**Calculated longitudinal speed of sound and c-axis product of resistivity and mean free path across crystals that contain carbon**

We compute the longitudinal speed of sound and c-axis product of resistivity and mean free path of 12 crystals that contain carbon with PBEsol, using GPAW, and collect the results in the table.

| crystal | structure | longitudinal speed of sound (km/s) | c-axis product of resistivity and mean free path (×10⁻¹⁶ Ω m²) |
|---|---|---|---|
| HfTaC2 | P4/mmm | 6.58 | 9.0 |
| TaW2C3 | P-6m2 | 6.73 | 33.8 |
| W2MoC3 | P-6m2 | 7.55 | 25.1 |
| HfTiC2 | P4/mmm | 7.37 | 24.4 |
| TaNbC2 | P-6m2 | 6.52 | 5.8 |
| TiVC2 | P4/mmm | 10.32 | 8.1 |
| HfTiCN | P4/mmm | 7.51 | 9.7 |
| V2GeC | R3m | 7.28 | 14.2 |
| TaNbC | P-3m1 | 5.94 | 26.5 |
| ZrHfCN | P4/mmm | 7.18 | 10.5 |
| ZrTaC2 | P4/mmm | 7.36 | 9.3 |
| HfNbC2 | P4/mmm | 7.36 | 9.0 |

The c-axis product of resistivity and mean free path does not follow the longitudinal speed of sound in any clear way here. Compare W2MoC3 and HfTiCN: the longitudinal speed of sound is almost equal (7.55 km/s, 7.51 km/s), whereas the c-axis product of resistivity and mean free path differs clearly (25.1 ×10⁻¹⁶ Ω m², 9.7 ×10⁻¹⁶ Ω m²).